Computed values of phonon-limited resistivity at 300 K, mean nearest-neighbour distance and electron–phonon coupling constant for crystals of space group I4_1/amd

The following table holds calculated phonon-limited resistivity at 300 K, mean nearest-neighbour distance and electron–phonon coupling constant for 8 crystals of space group I4_1/amd. The calculations used PBEsol and were run in the unnamed code.

\begin{tabular}{lrrr}
\hline
crystal & resistivity from phonons at 300 K (μΩ cm) & mean nearest-neighbour distance (Å) & electron–phonon coupling λ \\
\hline
LaGe2 & 36.2 & 2.759 & 0.64 \\
SrSi2 & 30.2 & 2.599 & 0.37 \\
ZrHfC2 & 15.3 & 2.309 & 0.17 \\
ZrTaC2 & 18.0 & 2.248 & 0.54 \\
Sc2N & 74.6 & 2.203 & 0.60 \\
ZrTiC2 & 20.0 & 2.203 & 0.22 \\
HfTiC2 & 17.2 & 2.198 & 0.21 \\
TiNbC2 & 16.8 & 2.167 & 0.46 \\
\hline
\end{tabular}

No crystal here exceeds Sc2N in phonon-limited resistivity at 300 K, and none falls below ZrHfC2. The phonon-limited resistivity at 300 K and the electron–phonon coupling constant mostly rise together: crystals with a higher phonon-limited resistivity at 300 K usually show a larger electron–phonon coupling constant. SrSi2 and ZrTaC2 go against this tendency: SrSi2 has the higher phonon-limited resistivity at 300 K of the two (30.2 μΩ cm against 18.0 μΩ cm), yet its electron–phonon coupling constant, 0.37, is smaller than that of ZrTaC2, 0.54. Taking the 5 crystals that contain carbon as a group, their mean phonon-limited resistivity at 300 K is 17.5 μΩ cm, against 47.0 μΩ cm for all others.